This table contains 10 films with (110) faces together with their surface energy and mean nearest-neighbour distance, each calculated with LDA as implemented in Quantum ESPRESSO 7.5.

```
crystal,crystal structure,film,surface energy (J/m²),mean nearest-neighbour distance (Å)
MnGa(110),P4/mmm,9.4 Å,1.893,2.531
Pb2SeS(110),P4/mmm,11.9 Å,0.318,2.763
Al2Ru(110),antifluorite,10.2 Å,1.717,2.455
Ag(110),fcc,5.7 Å,1.370,2.748
LaAlGe(110),I4_1md,4.5 Å,1.167,2.648
Cu(110),fcc,6.2 Å,2.102,2.413
HfSiO4(110),I4_1/amd,9.2 Å,1.630,1.705
TiNiCu(110),I4mm,6.5 Å,2.120,2.428
MoB(110),I4_1/amd,4.4 Å,3.207,2.003
NbP(110),I4_1md,7.0 Å,2.650,2.436
```

With some exceptions, the crystals with a higher surface energy are those with a smaller mean nearest-neighbour distance. An exception is NbP(110): its surface energy is higher than that of HfSiO4(110) (2.650 J/m² against 1.630 J/m²), yet its mean nearest-neighbour distance is larger (2.436 Å against 1.705 Å).